The table lists the density of states near the Fermi level and work function of 17 films that contain nickel, which we calculate with LDA in VASP. The crystal structures come from an earlier relaxation with r2SCAN.

| crystal | crystal structure | film | DOS within 0.2 eV of the Fermi level (states/eV per atom) | work function (eV) |
|---|---|---|---|---|
| NiSi2(311) | fluorite | 19.5 Å | 0.268 | 5.087 |
| ZnAl4Ni(100) | I422 | 15.1 Å | 0.381 | 4.468 |
| Al3NiPt(11-20) | P3m1 | 6.2 Å | 0.390 | 4.866 |
| BeNi(110) | CsCl type | 9.1 Å | 0.417 | 5.404 |
| NiCu5(100) | C2/m | 6.1 Å | 0.442 | 5.214 |
| NiH(110) | rock salt | 11.7 Å | 0.530 | 4.826 |
| NiCu2Ag(100) | I-4m2 | 7.4 Å | 0.625 | 4.963 |
| CoNiSiGe(110) | Pmm2 | 6.7 Å | 0.645 | 4.962 |
| Ni3Sn4(110) | C2/m | 7.6 Å | 0.663 | 4.733 |
| CaNiGe(100) | P4/nmm | 6.2 Å | 0.692 | 3.396 |
| Al3Ni2(11-20) | P-3m1 | 4.0 Å | 0.707 | 4.768 |
| NbNi4P2(001) | P4_2/mnm | 8.8 Å | 0.785 | 4.996 |
| KNi2Se2(100) | I4/mmm | 3.9 Å | 0.832 | 4.631 |
| Ti2NiPtSi2(100) | Pmn2_1 | 7.4 Å | 0.837 | 4.768 |
| LaNiSi2(001) | Cmcm | 4.1 Å | 0.851 | 3.831 |
| Ni3Si(311) | Cu3Au type | 7.3 Å | 0.922 | 4.995 |
| InNi3(0001) | P6_3/mmc | 10.4 Å | 1.379 | 5.035 |

We find no clear link between work function and density of states near the Fermi level here.